Listed here are 11 crystals of space group P4/mmm together with their bulk modulus, elastic constant C13, effective electron mass and shear modulus, each value having been calculated at the r2SCAN level in the unnamed code.

```
crystal,bulk modulus (GPa),C13 (GPa),electron mass (mₑ),shear modulus (GPa)
ScAlN2,232,140.84,0.3,183.82
Y2Sc5AlN8,200,114.74,0.3,147.91
LaYAl2O6,216,132.29,0.5,146.39
YAlN2,189,107.73,0.1,143.20
K3Ta2NbO9,205,82.12,0.4,131.91
SrSn2PbO6,169,96.50,0.3,97.12
KLaSn2O6,168,101.13,0.2,95.43
BaCaSn2O6,164,88.78,0.2,94.98
CaSn2PbO6,171,96.03,0.3,93.28
Ba2TiPbO6,150,89.24,0.3,91.53
LaSc2S4Br,57,34.39,0.7,16.81
```

Among the crystals in the table, ScAlN2 has the highest elastic constant C13, at 140.84 GPa, while LaSc2S4Br has the lowest, at 34.39 GPa. As a rule, those crystals whose elastic constant C13 is higher also have a shear modulus that is higher. Not every crystal fits. CaSn2PbO6 has a higher elastic constant C13 than K3Ta2NbO9 (96.03 GPa against 82.12 GPa), but a lower shear modulus (93.28 GPa against 131.91 GPa).